## Ionisation energy, minimum direct gap, electron affinity and surface energy, calculated for films with (11-20) faces

The table lists the ionisation energy, minimum direct gap, electron affinity and surface energy of 15 films with (11-20) faces, calculated with PBEsol in GPAW.

| crystal | crystal structure | film | ionisation energy (eV) | minimum direct gap (eV) | electron affinity (eV) | surface energy (J/m²) |
|---|---|---|---|---|---|---|
| MgSe(11-20) | wurtzite | 4.2 Å | 6.4 | 3.2 | 3.328 | 0.427 |
| Y2O3(11-20) | P-3m1 | 3.6 Å | 4.6 | 3.2 | 1.742 | 1.301 |
| AgHF2(11-20) | R-3m | 3.7 Å | 6.4 | 2.5 | 3.953 | 0.168 |
| GaP(11-20) | wurtzite | 7.8 Å | 5.6 | 1.8 | 3.903 | 0.761 |
| MgZn2HgS4(11-20) | P3m1 | 9.8 Å | 6.0 | 1.8 | 4.155 | 0.394 |
| GaCuTeS(11-20) | R3m | 4.0 Å | 5.4 | 1.8 | 3.715 | 0.279 |
| YCuSO(11-20) | R3m | 5.7 Å | 3.9 | 1.6 | 2.437 | 0.964 |
| Pb2SeS(11-20) | P3m1 | 4.2 Å | 4.8 | 1.5 | 3.551 | 0.262 |
| BaCa2S3(11-20) | P-3m1 | 6.2 Å | 3.9 | 1.4 | 2.436 | 0.884 |
| Al3InN4(11-20) | P3m1 | 8.0 Å | 5.4 | 1.4 | 3.981 | 1.825 |
| GaAs(11-20) | wurtzite | 10.0 Å | 5.1 | 1.3 | 3.939 | 0.605 |
| SnPbSeS(11-20) | P3m1 | 8.2 Å | 4.5 | 1.0 | 3.893 | 0.301 |
| ScAlN2(11-20) | R-3m | 7.6 Å | 3.7 | 0.8 | 3.078 | 2.968 |
| SrCd2Sb2(11-20) | P-3m1 | 9.4 Å | 4.0 | 0.7 | 3.286 | 0.585 |
| MgSnPbSe3(11-20) | P3m1 | 6.2 Å | 4.5 | 0.4 | 4.185 | 0.535 |

Of the entries, 3 contain lead. Their mean minimum direct gap is 1.0 eV, compared with 1.8 eV for the others. The ionisation energy and the minimum direct gap broadly move together: crystals with a higher ionisation energy generally have a larger minimum direct gap.

Compare GaAs(11-20) with YCuSO(11-20): the ionisation energy is 5.1 eV against 3.9 eV, so higher for GaAs(11-20), while the minimum direct gap of GaAs(11-20) is smaller, 1.3 eV against 1.6 eV. Another exception is GaP(11-20). Although it has a higher ionisation energy than Y2O3(11-20) (5.6 eV compared with 4.6 eV), its minimum direct gap of 1.8 eV is smaller than the 3.2 eV found for Y2O3(11-20).